For 14 crystals that contain magnesium, the band gap and effective hole mass were computed with PBEsol. The program used was VASP 6.6.1. The table summarises the results.

| crystal | structure | band gap (eV) | hole mass (mₑ) |
|---|---|---|---|
| MgTlCl3 | P6_3/mmc | 4.234 | 1.661 |
| Na4MgCdCl8 | P2/m | 3.983 | 1.528 |
| Mg2Te3O8 | C2/c | 3.345 | 1.379 |
| Mg4SiGe3N8 | P1 | 3.122 | 1.742 |
| MgHfTiO5 | Amm2 | 3.072 | 3.008 |
| Mg4TeSe2S | I-42m | 2.359 | 0.594 |
| Mg3Zn5Se4S4 | Pm | 1.791 | 0.389 |
| Mg2Cd2SiGeO8 | Imm2 | 1.713 | 1.047 |
| Mg3PbTe2Se2 | Cm | 1.597 | 0.674 |
| MgZn4Se4S | Imm2 | 1.466 | 0.305 |
| MgZnCd2Se4 | P222_1 | 1.108 | 0.259 |
| MgZnCd2Te2Se2 | P1 | 1.035 | 0.223 |
| Mg3Sn2O5 | I4/mmm | 0.989 | 0.851 |
| MgCd7Se2S6 | P3m1 | 0.758 | 0.344 |

The band gap ranges from 0.758 eV for MgCd7Se2S6 to 4.234 eV for MgTlCl3. When we compare effective hole mass and band gap, we find that the two tend to rise together: a larger effective hole mass mostly goes with a larger band gap.

Not every crystal fits this picture. For MgHfTiO5 the effective hole mass is 3.008 mₑ, which is larger than the 1.528 mₑ of Na4MgCdCl8, but for Na4MgCdCl8 the band gap is 3.983 eV, and that of MgHfTiO5, 3.072 eV, is smaller. Another exception is found when Mg3Sn2O5 is compared with Mg3Zn5Se4S4. The effective hole mass of Mg3Sn2O5 is larger, at 0.851 mₑ compared with 0.389 mₑ for Mg3Zn5Se4S4, but its band gap of 0.989 eV is smaller than the value of 1.791 eV for Mg3Zn5Se4S4.

Calculations of this kind do not tell us whether all of these crystals can actually be made. Some of them exist only on paper.